# Density of states near the Fermi level and Fermi velocity in a set of crystals of the CsCl type

The table below gives the density of states near the Fermi level and Fermi velocity of 8 crystals of the CsCl type, calculated with LDA in Elk. Structural relaxation was done beforehand, with PBE. Unlike the other columns, the mean atomic mass is taken from the formula, not calculated.

| crystal | DOS within 0.2 eV of the Fermi level (states/eV per atom) | mean Fermi velocity (×10⁵ m/s) | mean atomic mass (u) |
|---|---|---|---|
| MgSc | 1.300 | 3.0 | 34.6 |
| ScCd | 1.122 | 3.2 | 78.7 |
| LaMg | 1.075 | 3.5 | 81.6 |
| ZrRu | 0.313 | 5.9 | 96.1 |
| CaCd | 0.680 | 6.7 | 76.2 |
| AlNi | 0.420 | 7.4 | 42.8 |
| NbW | 0.597 | 8.1 | 138.4 |
| MgZn | 0.332 | 13.2 | 44.8 |

The Fermi velocity is highest for MgZn and lowest for MgSc, with values of 13.2 ×10⁵ m/s and 3.0 ×10⁵ m/s. As a rule, the Fermi velocity is lower where the density of states near the Fermi level is higher, though the trend is not strict. One exception is NbW. Its density of states near the Fermi level of 0.597 states/eV per atom is higher than the 0.313 states/eV per atom of ZrRu, but its Fermi velocity, 8.1 ×10⁵ m/s, is higher than that of ZrRu, 5.9 ×10⁵ m/s.